### Crystals of space group C2: lattice parameter c, band gap and formation energy

For 6 crystals of space group C2 I ran optB88-vdW calculations in CP2K. The table shows the resulting lattice parameter c, band gap and formation energy. I didn't compute the mean atomic mass. It is simply worked out from the formula.

| crystal | c (Å) | band gap (eV) | formation energy (eV/atom) | mean atomic mass (u) |
|---|---|---|---|---|
| TiVSi2Ge2 | 4.951 | 0.00 | -0.191 | 50.0 |
| TiNbSi2Ge2 | 5.045 | 0.00 | -0.281 | 57.0 |
| HfTiSi2Ge2 | 5.130 | 0.00 | -0.334 | 71.3 |
| Al2Cu2SeS3 | 5.428 | 1.39 | -0.948 | 44.5 |
| Al2Au2SeS3 | 5.774 | 1.42 | -0.739 | 77.9 |
| Al2Ag2SeS3 | 5.912 | 1.67 | -0.905 | 55.6 |

Replacing one element by the next one down its group (Al2Cu2SeS3 1.39 eV, Al2Ag2SeS3 1.67 eV, Al2Au2SeS3 1.42 eV) doesn't shift the band gap the same way every time. I see a tendency for a larger band gap to come with a larger lattice parameter c, with a few entries that don't follow it. Taking only the 3 crystals that contain sulfur, the average band gap is 1.49 eV. The remaining crystals average 0.00 eV.